For 7 crystals that contain indium, band gaps were computed with TASK, using GPAW, and are collected below. Structures were relaxed beforehand with LDA. Unlike the other columns, the mean atomic mass was not obtained from the calculations. It follows from the formula. Whether every crystal listed here can actually be made is not settled by calculations like these, and some are known only on paper.

```
crystal     structure  band gap (eV)  mean atomic mass (u)
GaInSe2        I4/mcm          0.195                    86
GaIn5N6          P31m          0.865                    61
InAlN2           P3m1          2.005                    42
AlInP2         Pmc2_1          2.273                    51
Al2GaInP4          Pm          2.114                    45
AlGa2InAs4         Cm          1.845                    73
AlIn2SbAs2       Imm2          1.190                    88
```

Of all entries, AlInP2 comes out with the largest band gap (2.273 eV) and GaInSe2 with the smallest band gap (0.195 eV). There is a general tendency for a larger band gap to come with a lower mean atomic mass. An exception is AlInP2 against InAlN2. Its band gap is larger (2.273 eV against 2.005 eV), yet its mean atomic mass is higher (51 u against 42 u).